### Calculated surface energy, maximum atomic spin moment, work function and mean nearest-neighbour distance of films that contain nickel

In the table that follows, each of 9 films that contain nickel is listed with its surface energy, maximum atomic spin moment, work function and mean nearest-neighbour distance, as calculated in VASP 6.6.1 with PBEsol.

```
crystal        crystal structure    film  surface energy (J/m²)  max. spin moment of an atom (μB)  work function (eV)  mean nearest-neighbour distance (Å)
TiNiO3(0001)                 R-3  18.1 Å                   1.52                               1.5                6.80                                1.890
CoNiPt2(110)                Pmmm   6.4 Å                   2.06                               2.0                5.38                                2.569
NiPd(001)                   C2/m   4.3 Å                   2.09                               0.8                5.18                                2.446
NiCu(110)              CsCl type  11.8 Å                   2.03                               0.4                5.04                                2.413
Ni3Pd(010)                P2_1/m   5.4 Å                   2.30                               0.8                4.97                                2.419
FeCo2Ni(100)               I-4m2   5.2 Å                   2.86                               2.9                4.78                                2.420
FeNi(10-10)                 R-3m   3.6 Å                   2.63                               2.8                4.67                                2.379
NiCu2(100)                  Immm   3.7 Å                   2.19                               0.5                4.59                                2.387
Fe3Ni2Pt(100)               C2/m   7.7 Å                   2.58                               3.0                4.28                                2.425
```

The surface energy and the work function tend to move in opposite directions: where the surface energy is higher, the work function is usually smaller. One exception is FeCo2Ni(100) compared with NiCu2(100). Its surface energy of 2.86 J/m² exceeds the 2.19 J/m² of NiCu2(100), while its work function of 4.78 eV is larger than the 4.59 eV of NiCu2(100).